For 13 crystals that contain beryllium, I calculated the minimum direct gaps with PBE0@PBE in GPAW 26.7.0, and the results are in the table below. For the geometries, I used structures relaxed with PBE. Keep in mind that the mean atomic mass comes from the formula, not from the calculations.

| crystal | structure | minimum direct gap (eV) | mean atomic mass (u) |
|---|---|---|---|
| Be3HgSeS3 | P3m1 | 1.722 | 50.3 |
| BeCd3Te2Se2 | P3m1 | 1.788 | 94.9 |
| ZnBeCd2Se4 | Pm | 2.520 | 76.9 |
| MgBeCd2Te4 | Cm | 2.729 | 96.1 |
| Y3BePS4 | P-43m | 3.317 | 48.3 |
| CaBe2CS | P3m1 | 3.863 | 20.4 |
| ZnBeS2 | I-42d | 4.884 | 34.6 |
| ZnBeO2 | I-42d | 5.167 | 26.6 |
| Be3PbO4 | P-62c | 5.275 | 37.3 |
| CaBe3O4 | Amm2 | 6.204 | 16.4 |
| ZnBe3O4 | Amm2 | 6.257 | 19.6 |
| BaBe3O4 | P-62c | 6.699 | 28.5 |
| KBe2BO3F2 | R32 | 8.553 | 17.1 |

The largest minimum direct gap belongs to KBe2BO3F2 (8.553 eV), while Be3HgSeS3 has the smallest (1.722 eV). There is a tendency for a larger minimum direct gap to come with a lower mean atomic mass. Compare MgBeCd2Te4 with Be3HgSeS3. The minimum direct gap of MgBeCd2Te4 is larger (2.729 eV against 1.722 eV), and still its mean atomic mass of 96.1 u is higher than that of Be3HgSeS3, which is 50.3 u. Taking the 6 crystals that contain oxygen, the mean minimum direct gap is 6.359 eV, against 2.975 eV for the rest.